Calculated distance to the site's neighbours and gap between filled and empty levels of arsenic-doped crystals that contain phosphorus

Calculations with PBE in the unnamed code have now been completed for 9 arsenic-doped crystals that contain phosphorus, and the table presents the resulting distance to the site's neighbours and gap between filled and empty levels.

```
crystal	crystal structure	defect	mean distance to neighbours (Å)	gap between filled and empty levels (eV)
InTlP2S7	C2	As-doped, cell of 33 atoms	2.2055	1.75
SnP2O7	P-1	As-doped, cell of 40 atoms	2.2768	1.22
SiP	–	As-doped, sheet, cell of 36 atoms	2.3885	1.85
GaAlP2	R3m	As-doped, cell of 28 atoms	2.4417	0.71
Ga2InP3	Cm	As-doped, −3.6% biaxial strain in the (11-20) plane, cell of 24 atoms	2.4893	0.72
Ga5InP6	Cm	As-doped, cell of 24 atoms	2.4960	1.00
MgCdPI	P3m1	As-doped, −1% biaxial strain in the (0001) plane, cell of 36 atoms	2.5651	0.36
In2PN	P-4m2	As-doped, cell of 32 atoms	2.5832	0.00
AlGa2In2P5	I-4m2	As-doped, cell of 50 atoms	2.6099	1.00
```

At the upper end of the range, As-doped SiP reaches a gap between filled and empty levels of 1.85 eV. At the lower end stands As-doped In2PN, with 0.00 eV. A larger distance to the site's neighbours is, for the most part, accompanied by a smaller gap between filled and empty levels. The comparison of As-doped AlGa2In2P5 with As-doped GaAlP2 runs against this tendency. Although the distance to the site's neighbours of As-doped AlGa2In2P5 is larger, at 2.6099 Å compared with 2.4417 Å, its gap between filled and empty levels of 1.00 eV is larger than the 0.71 eV of As-doped GaAlP2.